The table contains 10 scandium-doped crystals together with their distance to the site's neighbours, change in volume per atom and gap between filled and empty levels, which were calculated with PBE in VASP.

<table>
<tr><th>crystal</th><th>crystal structure</th><th>defect</th><th>mean distance to neighbours (Å)</th><th>change in volume (%)</th><th>gap between filled and empty levels (eV)</th></tr>
<tr><td>ZrHfO4</td><td>P-4m2</td><td>Sc-doped, cell of 24 atoms</td><td>2.0964</td><td>−0.11</td><td>0.00</td></tr>
<tr><td>Ti2Pt2SiGe</td><td>R3m</td><td>Sc-doped, −0.8% biaxial strain in the (0001) plane, cell of 24 atoms</td><td>2.8516</td><td>1.06</td><td>0.00</td></tr>
<tr><td>Ba2HfTiO6</td><td>P4/mmm</td><td>Sc-doped, cell of 40 atoms</td><td>2.1299</td><td>1.82</td><td>0.00</td></tr>
<tr><td>Li4TiO4</td><td>Cmcm</td><td>Sc-doped, cell of 36 atoms</td><td>1.9856</td><td>1.81</td><td>0.00</td></tr>
<tr><td>AlGaAg2O4</td><td>P-3m1</td><td>Sc-doped, cell of 32 atoms</td><td>2.0973</td><td>2.93</td><td>0.96</td></tr>
<tr><td>Al2GaInN4</td><td>R3m</td><td>Sc-doped, cell of 32 atoms</td><td>2.0615</td><td>−0.85</td><td>1.57</td></tr>
<tr><td>Al2GaN3</td><td>Pmmm</td><td>Sc-doped, cell of 48 atoms</td><td>2.1734</td><td>1.57</td><td>1.65</td></tr>
<tr><td>CaY2Se4</td><td>spinel</td><td>Sc-doped, cell of 28 atoms</td><td>2.7597</td><td>−1.40</td><td>2.04</td></tr>
<tr><td>Al2GaInO6</td><td>R3</td><td>Sc-doped, cell of 40 atoms</td><td>2.1053</td><td>1.26</td><td>3.05</td></tr>
<tr><td>Al2O3</td><td>R-3c</td><td>Sc-doped, cell of 40 atoms</td><td>2.0761</td><td>2.28</td><td>5.58</td></tr>
</table>

- Across the table, the gap between filled and empty levels did not follow the distance to the site's neighbours in any clear way.
- For Sc-doped Al2GaInN4 and Sc-doped Al2O3, the distance to the site's neighbours was nearly equal, 2.0615 Å against 2.0761 Å, yet the gap between filled and empty levels differed clearly, 1.57 eV against 5.58 eV.
- For the 5 crystals that contain aluminium, the mean gap between filled and empty levels came to 2.56 eV, compared with 0.41 eV for all the others.